Calculated here with PET-OMAD-S in UPET: formation energy and mean nearest-neighbour distance of 8 crystals of space group P-4m2, one row per crystal. The column for mean atomic mass is fixed by each formula and was not calculated.

```
crystal       formation energy (eV/atom)  mean atomic mass (u)  mean nearest-neighbour distance (Å)
In2SbN                              0.23                  91.4                               2.3785
TiAl2W5                            -0.10                 127.6                               2.5448
TiTaC2                             -0.15                  63.2                               2.0530
Ga2AsN                             -0.17                  57.1                               2.1322
ZrTaC2                             -0.20                  74.0                               2.1033
ZnCdTe2                            -0.38                 108.2                               2.6871
Zn3HgS4                            -0.66                  65.6                               2.3508
Cs2Sn2Br3Cl3                       -1.40                  84.9                               3.0262
```

Set side by side, mean nearest-neighbour distance and mean atomic mass mostly move in the same direction, a larger mean nearest-neighbour distance going with a higher mean atomic mass. Compared with TiAl2W5, Cs2Sn2Br3Cl3 has a larger mean nearest-neighbour distance, 3.0262 Å against 2.5448 Å, and nevertheless a lower mean atomic mass, 84.9 u against 127.6 u. At the top of the range sits Cs2Sn2Br3Cl3, with a mean nearest-neighbour distance of 3.0262 Å. TiTaC2 is at the bottom with 2.0530 Å.